# Log entry: density, formation energy and mean nearest-neighbour distance of crystals of four elements

Calculated values, vdW-DF-cx in SIESTA: density, formation energy and mean nearest-neighbour distance for 13 crystals of four elements, one row per crystal. Unlike the other columns, the mean atomic mass is not computed but read off the formula.

```
crystal      structure  density (g/cm³)  mean atomic mass (u)  formation energy (eV/atom)  mean nearest-neighbour distance (Å)
NbAgSe2O7         Cmcm              5.2                    43                      -1.245                               1.8726
Mg3Zn2CdO6          Pm              4.4                    34                      -2.084                               2.0005
Li4ZrTiO6           C2              3.9                    22                      -2.976                               2.0216
Ti2V3MoN6         P3m1              6.5                    36                      -1.527                               2.0712
ZrTiPb2O6         I4mm              8.1                    65                      -2.715                               2.0757
AlGaSbN           P3m1              5.2                    58                      -0.197                               2.1273
TiTaPb2O6       P4/mmm              9.6                    74                      -2.474                               2.1436
V3Ag2TeS6        P-62m              5.5                    57                      -0.931                               2.4009
Mo3SnSe4S4        Pmm2              5.7                    71                      -0.587                               2.4895
LaY3I4O4          I4mm              5.7                    81                      -3.098                               2.6225
Pd4SnTe5Se5       P3m1              7.5                   105                      -0.226                               2.7060
MoSnTeSe3         P3m1              6.6                    97                      -0.323                               2.7722
CaLi4CdSn2        R-3m              4.3                    52                      -0.424                               2.8462
```

Crystals with a larger mean nearest-neighbour distance mostly have a higher mean atomic mass as well, though not in every case. One exception is CaLi4CdSn2: its mean nearest-neighbour distance is larger than that of TiTaPb2O6 (2.8462 Å against 2.1436 Å), yet its mean atomic mass is lower (52 u against 74 u). Of all rows, CaLi4CdSn2 shows the largest mean nearest-neighbour distance, at 2.8462 Å. The smallest mean nearest-neighbour distance belongs to NbAgSe2O7, at 1.8726 Å.